### Calculated Young's modulus, formation energy and transverse speed of sound of crystals of four elements

The table lists the Young's modulus, formation energy and transverse speed of sound of 9 crystals of four elements, all calculated with MACE-MPA-0 in MACE.

```
crystal      structure  Young's modulus (GPa)  formation energy (eV/atom)  transverse speed of sound (km/s)
Hg6TeSe4S         P3m1                  35.16                     -0.1844                              1.33
SiGeSnO6            P1                  52.00                     -2.0826                              2.37
Mn3CuAu2Sn2       Amm2                  68.31                      0.0565                              1.54
BaYAg2O5        P4/mmm                  75.02                     -1.6509                              2.08
ZrVSiN             R3m                 101.04                     -0.7747                              2.57
Li8SiSnO8         Amm2                 117.80                     -2.2134                              3.97
Ti2ZnCdO6           R3                 129.70                     -2.4715                              2.98
MgGa4CdO8          R3m                 149.87                     -1.9997                              3.13
Y2TaNbO8          Immm                 188.92                     -3.2299                              3.50
```

The highest transverse speed of sound belongs to Li8SiSnO8 (3.97 km/s), the lowest transverse speed of sound to Hg6TeSe4S (1.33 km/s). As a rule, though not without exceptions, a higher transverse speed of sound goes with a higher Young's modulus in this table. Compare Li8SiSnO8 with MgGa4CdO8: a higher transverse speed of sound for Li8SiSnO8 (3.97 km/s against 3.13 km/s) comes with a lower Young's modulus (117.80 GPa against 149.87 GPa). For the transverse speed of sound, the mean is 3.00 km/s over the 6 crystals that contain oxygen and 1.81 km/s over all others.